Crystals of the NiAs type and their formation energy, lattice parameter c and volume per atom

We calculated the formation energy, lattice parameter c and volume per atom of 8 crystals of the NiAs type with r2SCAN+SOC, using the unnamed plane-wave code, and collected the results in the table.

```
crystal  formation energy (eV/atom)  c (Å)  volume per atom (Å³)
ThSi                        −0.4363   7.39                28.375
AuPb                        −0.0635   5.61                25.160
AuSn                        −0.1391   5.57                22.785
AuBi                         0.0291   5.56                25.770
AuSi                         0.1784   5.44                17.749
NbRh                        −0.1194   5.39                17.778
NbPt                        −0.2435   5.34                18.934
NbCu                         0.5601   4.69                16.317
```

ThSi has the largest volume per atom, 28.375 Å³, and NbCu the smallest, 16.317 Å³. Crystals with a larger volume per atom mostly have a larger lattice parameter c as well.

An exception is NbPt: its volume per atom is larger than that of AuSi (18.934 Å³ against 17.749 Å³), yet its lattice parameter c is smaller (5.34 Å against 5.44 Å). Averaged over the 3 crystals that contain niobium, the volume per atom is 17.676 Å³. The remaining crystals average 23.968 Å³.